Listed below are 12 aluminium-doped crystals and their density of states near the Fermi level and substitution energy, each computed in VASP 6.6.1 with r2SCAN.

```
crystal     crystal structure                      defect  DOS within 0.4 eV of the Fermi level (states/eV per atom)  substitution energy (eV)
NbSiAs                 P4/nmm  Al-doped, cell of 24 atoms                                                      0.247                      0.89
ZrB2                   P6/mmm  Al-doped, cell of 24 atoms                                                      0.106                      3.24
Cd4TeS3                  R-3m  Al-doped, cell of 32 atoms                                                      0.096                     -0.35
W                         bcc  Al-doped, cell of 32 atoms                                                      0.380                     -0.07
YSi2                 I4_1/amd  Al-doped, cell of 30 atoms                                                      0.418                     -0.19
Rh                        fcc  Al-doped, cell of 27 atoms                                                      1.289                     -1.95
Nb3In                   Pm-3n  Al-doped, cell of 32 atoms                                                      1.228                     -0.76
Ba2IrO4                I4/mmm  Al-doped, cell of 35 atoms                                                      0.428                     -6.38
Ta2W2Si7Ge                 Cm  Al-doped, cell of 48 atoms                                                      0.227                     -0.15
Ti4Si5Ge3                  C2  Al-doped, cell of 36 atoms                                                      0.361                     -0.02
CoNiPt2Si4                 Pm  Al-doped, cell of 32 atoms                                                      0.265                      1.93
WN                    WC type  Al-doped, cell of 36 atoms                                                      0.470                     -2.08
```

The densities of states near the Fermi level range from 0.096 states/eV per atom for Al-doped Cd4TeS3 to 1.289 states/eV per atom for Al-doped Rh. An inverse relation between substitution energy and density of states near the Fermi level is observed: a higher substitution energy mostly goes with a lower density of states near the Fermi level. Compare Al-doped Ti4Si5Ge3 and Al-doped Cd4TeS3: the substitution energy is higher for Al-doped Ti4Si5Ge3 (-0.02 eV against -0.35 eV), whereas the density of states near the Fermi level of Al-doped Ti4Si5Ge3 is higher (0.361 states/eV per atom against 0.096 states/eV per atom). This does not follow the tendency. Neutral defects are considered, with energies referred to the pure elements as the source and sink of atoms.